### Calculated minimum direct gap and effective hole mass for crystals that contain silicon

This table covers 13 crystals that contain silicon. Their minimum direct gap and effective hole mass were calculated in CP2K at the PBEsol level. The structures had been relaxed beforehand with r2SCAN. Mean atomic mass is set by the formula alone and is not a calculated quantity.

| crystal | minimum direct gap (eV) | mean atomic mass (u) | hole mass (mₑ) |
|---|---|---|---|
| Ti2Si3C5 (P3m1) | 1.21 | 24.0 | 1.68 |
| Zr3SiO8 (Pmmm) | 1.35 | 35.8 | 1.11 |
| TiSiGe2O8 (Cmmm) | 1.69 | 29.1 | 1.54 |
| ZrSiSn2O6 (Amm2) | 1.89 | 45.3 | 0.44 |
| Zr3Si3N8 (P-6) | 2.02 | 33.6 | 3.64 |
| Si7GeC8 (Cm) | 2.22 | 22.8 | 0.74 |
| Hf3Si3N8 (P-6) | 2.25 | 52.3 | 3.38 |
| ZnSiO3 (Imm2) | 2.47 | 28.3 | 0.96 |
| HfSi2GeO8 (Immm) | 2.51 | 36.3 | 1.48 |
| ZrHf2SiO8 (Cmmm) | 2.52 | 50.4 | 2.10 |
| Zr3SiO8 (P2/m) | 2.54 | 35.8 | 2.06 |
| SiGeO4 (Cmmm) | 2.98 | 27.5 | 1.27 |
| SiP12O20 (I23) | 3.44 | 21.8 | 2.16 |

The largest effective hole mass in the table belongs to Zr3Si3N8 (3.64 mₑ), the smallest to ZrSiSn2O6 (0.44 mₑ). Within this set, effective hole mass and minimum direct gap appear unrelated. For the 9 crystals that contain oxygen, the mean effective hole mass is 1.46 mₑ, compared with 2.36 mₑ for all other entries.